Below are change in volume per atom and density of states near the Fermi level of 14 point defects in crystals that contain nitrogen. All values come from r2SCAN calculations run in the unnamed code.

| crystal | crystal structure | defect | change in volume (%) | DOS within 0.4 eV of the Fermi level (states/eV per atom) |
|---|---|---|---|---|
| Cr2N | P-31m | C-doped, cell of 27 atoms | 0.398 | 1.015 |
| Ti2InN | P6_3/mmc | Se-doped, cell of 32 atoms | 4.638 | 0.550 |
| Zr6CN3 | R3 | S-doped, cell of 30 atoms | 2.771 | 0.495 |
| TaMoN2 | P-3m1 | 4.17% P | 2.382 | 0.393 |
| Hf2Ti3N5 | I4/mmm | S-doped, cell of 50 atoms | 2.149 | 0.381 |
| ZrHf2TiN4 | C2/m | S-doped, cell of 32 atoms | 3.139 | 0.366 |
| TiMoN2 | C2/m | W-doped, cell of 32 atoms | 0.057 | 0.357 |
| Ti3CN2 | C2/m | As-doped, cell of 36 atoms | 4.250 | 0.348 |
| HfTi2CN2 | I4/mmm | B-doped, cell of 30 atoms | 1.147 | 0.314 |
| Ti2CN | Pmmn | O-doped, cell of 32 atoms | 0.227 | 0.293 |
| HfN | rock salt | Mg-doped, cell of 54 atoms | −0.346 | 0.257 |
| GaInSbN | R3m | Si-doped, cell of 28 atoms | 0.188 | 0.177 |
| Al5GaAs3N3 | P3m1 | 20% Hg | 6.410 | 0.161 |
| B7P2N5 | R3m | 14.3% Si | 7.907 | 0.091 |

The change in volume per atom spans −0.346 % (Mg-doped HfN) to 7.907 % (B7P2N5 with 14.3% Si). No clear link between the change in volume per atom and the density of states near the Fermi level is visible here.